Calculated work function and surface energy for films with (11-20) faces

Calculated work function and surface energy for 21 films with (11-20) faces. Method PBEsol, program Quantum ESPRESSO.

| crystal | crystal structure | film | work function (eV) | surface energy (J/m²) |
|---|---|---|---|---|
| Mg4AlSb(11-20) | R-3m | 9.4 Å | 3.67 | 0.631 |
| PdS(11-20) | NiAs type | 9.0 Å | 5.17 | 0.644 |
| NiBi(11-20) | NiAs type | 8.2 Å | 4.38 | 0.929 |
| ZnCuO2(11-20) | P3m1 | 4.8 Å | 5.51 | 0.950 |
| NiCuSb2(11-20) | P-3m1 | 6.1 Å | 4.68 | 1.034 |
| LaCoO3(11-20) | R-3c | 5.4 Å | 4.53 | 1.171 |
| NbSiGeC(11-20) | P3m1 | 3.7 Å | 3.54 | 1.388 |
| TiAl3Cu(11-20) | P3m1 | 6.2 Å | 4.30 | 1.464 |
| WN(11-20) | wurtzite | 4.3 Å | 3.75 | 1.756 |
| TiAlN2(11-20) | P3m1 | 9.5 Å | 3.23 | 1.783 |
| AuPt(11-20) | R-3m | 5.6 Å | 5.37 | 1.873 |
| AlNi(11-20) | R-3m | 5.4 Å | 4.35 | 1.903 |
| HfNbCN(11-20) | P-6m2 | 3.7 Å | 2.94 | 1.933 |
| PdPt(11-20) | R-3m | 6.9 Å | 4.95 | 2.184 |
| YB2(11-20) | P6/mmm | 8.2 Å | 3.08 | 2.285 |
| Ti2CS(11-20) | P6_3/mmc | 7.9 Å | 3.80 | 2.551 |
| CoRh(11-20) | R-3m | 3.9 Å | 4.41 | 2.664 |
| Nb3VN4(11-20) | P-6m2 | 4.4 Å | 4.01 | 2.768 |
| TaNbCN(11-20) | R-3m | 6.3 Å | 3.91 | 3.032 |
| IrMo(11-20) | WC type | 6.9 Å | 4.44 | 3.471 |
| IrRu(11-20) | WC type | 5.4 Å | 4.81 | 3.739 |

No clear relation between surface energy and work function in this table. Mean work function: 3.57 eV for the 5 crystals that contain nitrogen, 4.44 eV for the others. ZnCuO2(11-20) has the largest work function in the table, 5.51 eV. HfNbCN(11-20) has the smallest, 2.94 eV. Surface energy is almost the same for AlNi(11-20) and HfNbCN(11-20), 1.903 J/m² and 1.933 J/m². Work function differs clearly: 4.35 eV and 2.94 eV.